Lattice parameter c, Young's modulus and longitudinal speed of sound, computed for crystals of space group Pnnm

Listed here are 7 crystals of space group Pnnm with their lattice parameter c, Young's modulus and longitudinal speed of sound. The values come from calculations with r2SCAN, run in VASP.

<table>
<tr><th>crystal</th><th>c (Å)</th><th>Young's modulus (GPa)</th><th>longitudinal speed of sound (km/s)</th></tr>
<tr><td>OsP2</td><td>2.9444</td><td>411.9</td><td>6.945</td></tr>
<tr><td>FeP2</td><td>2.7163</td><td>393.6</td><td>8.967</td></tr>
<tr><td>RuAs2</td><td>3.0014</td><td>288.4</td><td>6.266</td></tr>
<tr><td>OsSe2</td><td>3.8070</td><td>251.3</td><td>5.311</td></tr>
<tr><td>PtSi2</td><td>2.8214</td><td>200.9</td><td>5.527</td></tr>
<tr><td>FeTe2</td><td>3.8773</td><td>189.1</td><td>5.016</td></tr>
<tr><td>RuBi2</td><td>3.3382</td><td>158.6</td><td>3.972</td></tr>
</table>

The Young's modulus and the longitudinal speed of sound mostly rise together in this table. OsP2 runs against this tendency: its Young's modulus of 411.9 GPa is higher than that of FeP2 (393.6 GPa), yet its longitudinal speed of sound, 6.945 km/s, is lower than the 8.967 km/s of FeP2. Of the crystals listed, OsP2 has the highest Young's modulus, 411.9 GPa, and RuBi2 the lowest, 158.6 GPa.